Maximum shift of a host atom and defect formation energy in a set of point defects in crystals that contain caesium

This table collects PBE results for the maximum shift of a host atom and defect formation energy of 14 point defects in crystals that contain caesium. I performed the calculations with the unnamed plane-wave code.

| crystal | crystal structure | defect | max. shift of a host atom (Å) | defect formation energy (eV) |
|---|---|---|---|---|
| Cs2PtCl6 | Fm-3m | Pt vacancy, cell of 35 atoms | 1.940 | 4.54 |
| Cs3TeF | Pm-3m | Te vacancy, cell of 34 atoms | 0.100 | 3.82 |
| CsRb4Ca2As3 | I4/mmm | As vacancy (4-fold site), cell of 29 atoms | 0.119 | 3.62 |
| CsFeS2 | Immm | Fe vacancy, cell of 31 atoms | 0.197 | 3.36 |
| Cs2Tl2Cl3F3 | R3m | Tl vacancy (site 2 of 2), cell of 29 atoms | 0.877 | 3.14 |
| CsHgF3 | P4/mmm | H interstitial, +2% biaxial strain in the (001) plane, cell of 31 atoms | 0.360 | 2.59 |
| CsCaCl3 | Cmmm | Li interstitial, −1.5% biaxial strain in the (110) plane, cell of 31 atoms | 0.598 | 1.91 |
| Cs4PBr | R-3m | P vacancy, cell of 23 atoms | 0.269 | 1.45 |
| Cs2MoCl6 | Fm-3m | Cl interstitial, cell of 37 atoms | 1.983 | 0.80 |
| CsAgO | I4/mmm | H interstitial, cell of 37 atoms | 0.329 | 0.75 |
| CsBi | P2_1/c | Cs interstitial, cell of 33 atoms | 1.363 | 0.60 |
| Cs4TiGeCl12 | R-3m | O interstitial, cell of 37 atoms | 1.112 | 0.35 |
| Cs2Rb2BrCl3 | Pmm2 | Cl-on-Br antisite, +0.8% biaxial strain in the (100) plane, cell of 32 atoms | 0.065 | -0.29 |
| Cs2SnI6 | Fm-3m | Cs interstitial, cell of 37 atoms | 1.917 | -1.81 |

- I find no clear relation between the maximum shift of a host atom and the defect formation energy in this set.
- A nearly identical maximum shift of a host atom (1.940 Å for the Pt vacancy in Cs2PtCl6, 1.917 Å for the Cs interstitial in Cs2SnI6) does not imply a similar defect formation energy: the values are 4.54 eV and -1.81 eV.
- The maximum shift of a host atom ranges from 0.065 Å for the Cl-on-Br antisite in Cs2Rb2BrCl3 to 1.983 Å for the Cl interstitial in Cs2MoCl6.

I consider neutral defects only, with energies taken relative to the pure elements as the reservoirs for exchanged atoms.